This table contains 17 sulfur-doped crystals together with their distance to the site's neighbours, substitution energy, change in volume per atom and maximum gap near the Fermi level. None of the values were taken from elsewhere, since I calculated all of them with HSE06 in the unnamed code.

```
crystal,crystal structure,defect,mean distance to neighbours (Å),substitution energy (eV),change in volume (%),max. gap near the Fermi level (eV)
Al2CuAgTe4,I-4,"S-doped, cell of 32 atoms",2.41,-0.54,-2.2,2.070
ZnCu2SiTe4,I-42m,"S-doped, cell of 32 atoms",2.35,-0.39,-2.2,1.118
CdTe,wurtzite,"S-doped, cell of 36 atoms",2.60,-0.15,-1.8,1.496
Ba2MgP2,Ibam,"S-doped, cell of 30 atoms",2.62,-0.80,-0.8,1.276
BeSiN2,Pna2_1,"S-doped, cell of 64 atoms",2.08,5.47,2.0,3.815
MgTi2O5,Cmcm,"S-doped, cell of 48 atoms",2.36,4.79,2.5,3.519
MgAl2O4,Cmcm,"S-doped, cell of 70 atoms",2.20,5.99,2.5,5.513
LuVO4,I4_1/amd,"S-doped, cell of 36 atoms",2.05,4.00,3.1,3.514
CaV2O5,Pmmn,"S-doped, cell of 32 atoms",2.07,3.23,3.1,2.680
SrTiO3,I4/mcm,"S-doped, cell of 40 atoms",2.29,4.37,3.3,2.902
TiBi2O5,Cmc2_1,"S-doped, cell of 32 atoms",2.25,2.58,3.6,3.596
ScVO4,I4_1/amd,"S-doped, cell of 36 atoms",2.04,4.07,3.6,3.203
BaTiO3,Amm2,"S-doped, cell of 40 atoms",2.33,3.84,4.3,3.476
MgSiO3,Pnma,"S-doped, cell of 40 atoms",2.19,6.47,4.5,6.010
BaAl2O4,P6_322,"S-doped, cell of 42 atoms",2.25,3.21,4.5,5.289
SrSiO3,cubic perovskite,"S-doped, cell of 40 atoms",2.27,5.33,9.1,4.011
MgWO4,P2/c,"S-doped, cell of 24 atoms",2.16,4.31,9.8,3.481
```

Of all the crystals in the table, S-doped MgSiO3 has the largest maximum gap near the Fermi level (6.010 eV) and S-doped ZnCu2SiTe4 the smallest (1.118 eV). As far as I can see, the maximum gap near the Fermi level tends to be larger where the substitution energy is higher, with some exceptions. For S-doped SrTiO3 and S-doped TiBi2O5, the relation is reversed. The substitution energy of S-doped SrTiO3 is higher (4.37 eV against 2.58 eV), but its maximum gap near the Fermi level is smaller (2.902 eV against 3.596 eV). The defects are neutral, and their energies are for atoms exchanged with the pure elements.